For 9 point defects in crystals that contain zirconium, maximum shift of a host atom, outward shift of the neighbours and density of states near the Fermi level were computed using r2SCAN in the unnamed code, and the results are collected below.

```
crystal     crystal structure                                             defect  max. shift of a host atom (Å)  mean outward shift of neighbours (Å)  DOS within 0.4 eV of the Fermi level (states/eV per atom)
ScZrHg6                 P-6m2  Zr-on-Hg antisite (site 1 of 2), cell of 24 atoms                          0.188                                -0.020                                                        0.6
ZrTi4N5                  C2/m         Ti vacancy (site 1 of 2), cell of 29 atoms                          0.149                                 0.089                                                        0.3
Zr2TaNb5N5               Pmm2         Zr vacancy (5-fold site), cell of 25 atoms                          0.127                                 0.007                                                        0.5
ZrAl3                  I4/mmm  Zr-on-Al antisite (site 1 of 3), cell of 40 atoms                          0.084                                 0.044                                                        0.3
ZrHfTiN3                 P3m1                Ti-on-Hf antisite, cell of 24 atoms                          0.065                                -0.018                                                        0.4
Zr5C3N2                  R-3m                        N vacancy, cell of 39 atoms                          0.055                                 0.051                                                        0.2
Zr2Hf3N5                 R-3m         N vacancy (next to 6 Zr), cell of 29 atoms                          0.052                                 0.046                                                        0.3
Zr3HfCN3                 Amm2                  N-on-C antisite, cell of 32 atoms                          0.038                                 0.017                                                        0.3
Zr4Hf                   P-6m2                Zr-on-Hf antisite, cell of 40 atoms                          0.013                                 0.006                                                        1.0
```

The maximum shift of a host atom ranges from 0.013 Å for the Zr-on-Hf antisite in Zr4Hf to 0.188 Å for the Zr-on-Hg antisite in ScZrHg6. Plotted against each other, maximum shift of a host atom and density of states near the Fermi level show no clear pattern for these crystals.